## Maximum atomic spin moment and formation energy of crystals that contain oxygen

For 15 crystals that contain oxygen we calculated the maximum atomic spin moment and formation energy with PBE+U, using VASP 6.6.1, and collected the results in the table below.

```json
[
  {"crystal": "ZnCrFeO4", "structure": "Imma", "max. spin moment of an atom (μB)": 4.3, "formation energy (eV/atom)": -2.01},
  {"crystal": "CaCoGeO4", "structure": "Pnma", "max. spin moment of an atom (μB)": 2.7, "formation energy (eV/atom)": -2.36},
  {"crystal": "La4FeAgO8", "structure": "Cmmm", "max. spin moment of an atom (μB)": 4.2, "formation energy (eV/atom)": -2.87},
  {"crystal": "Sr3FeRuO7", "structure": "I4mm", "max. spin moment of an atom (μB)": 4.2, "formation energy (eV/atom)": -2.45},
  {"crystal": "FeSnB2O6", "structure": "P-1", "max. spin moment of an atom (μB)": 3.8, "formation energy (eV/atom)": -2.39},
  {"crystal": "Sr5Fe2WO10", "structure": "I4/mmm", "max. spin moment of an atom (μB)": 4.1, "formation energy (eV/atom)": -2.45},
  {"crystal": "Ca3CoSi2O8", "structure": "C2/c", "max. spin moment of an atom (μB)": 2.8, "formation energy (eV/atom)": -3.11},
  {"crystal": "MnInO2", "structure": "Pna2_1", "max. spin moment of an atom (μB)": 4.6, "formation energy (eV/atom)": -1.65},
  {"crystal": "CrCoO3", "structure": "R3c", "max. spin moment of an atom (μB)": 2.9, "formation energy (eV/atom)": -1.80},
  {"crystal": "Ni2Ge2O7", "structure": "C2/m", "max. spin moment of an atom (μB)": 1.6, "formation energy (eV/atom)": -1.47},
  {"crystal": "Mg2MnO4", "structure": "Pbam", "max. spin moment of an atom (μB)": 3.1, "formation energy (eV/atom)": -2.56},
  {"crystal": "NaLi2Cr6O12", "structure": "P-3", "max. spin moment of an atom (μB)": 2.7, "formation energy (eV/atom)": -2.22},
  {"crystal": "Fe6GeO8", "structure": "Cc", "max. spin moment of an atom (μB)": 3.7, "formation energy (eV/atom)": -1.25},
  {"crystal": "NiAgW2O8", "structure": "C2/c", "max. spin moment of an atom (μB)": 1.8, "formation energy (eV/atom)": -1.72},
  {"crystal": "Cr3Fe2PdO8", "structure": "C2/m", "max. spin moment of an atom (μB)": 3.7, "formation energy (eV/atom)": -1.85}
]
```

We see no clear connection between the maximum atomic spin moment and the formation energy of these crystals. The 7 crystals that contain iron have a mean maximum atomic spin moment of 4.0 μB. The others have a mean of 2.8 μB. The maximum atomic spin moment ranges from 1.6 μB for Ni2Ge2O7 to 4.6 μB for MnInO2.